### Density, density of states near the Fermi level and volume per atom for crystals that contain carbon

Calculated density, density of states near the Fermi level and volume per atom of 10 crystals that contain carbon are given below. Method: PBEsol. Program: VASP. Mean atomic masses are taken from the formulas, not from the calculations. These calculations do not show whether all of these crystals can be made. Some exist only on paper.

```
crystal            density (g/cm³)  DOS within 0.2 eV of the Fermi level (states/eV per atom)  mean atomic mass (u)  volume per atom (Å³)
Hf3CN (R-3)                  13.37                                                       0.65                112.30                 13.94
Ta2MoCN2 (P-6m2)             13.01                                                       0.32                 82.98                 10.59
HfTa2MoC4 (R3m)              12.89                                                       0.31                 85.55                 11.02
Ta2Nb3C5 (Immm)              10.59                                                       0.33                 70.07                 10.99
Nb3CO2 (P-3m1)                8.08                                                       0.38                 53.79                 11.05
Zr2NbCN2 (Imm2)               7.51                                                       0.33                 52.56                 11.62
NbMnC (I-4m2)                 7.35                                                       0.69                 53.29                 12.04
Zr2SiC (R-3m)                 5.85                                                       0.35                 55.64                 15.79
Ti4AlSbC2 (P-6m2)             5.36                                                       0.42                 45.53                 14.11
TiC2 (P6/mmm)                 5.18                                                       0.33                 23.96                  7.69
```

In most cases, the higher the density of states near the Fermi level, the larger the volume per atom. One exception: NbMnC, with density of states near the Fermi level 0.69 states/eV per atom, has a volume per atom of 12.04 Å³, while Zr2SiC, with density of states near the Fermi level 0.35 states/eV per atom, has 15.79 Å³. So NbMnC has the higher density of states near the Fermi level but its volume per atom is smaller. TiC2 and HfTa2MoC4 form another exception: TiC2 has the higher density of states near the Fermi level (0.33 states/eV per atom against 0.31 states/eV per atom), yet its volume per atom is smaller (7.69 Å³ against 11.02 Å³). The largest volume per atom belongs to Zr2SiC, at 15.79 Å³. The smallest belongs to TiC2, at 7.69 Å³.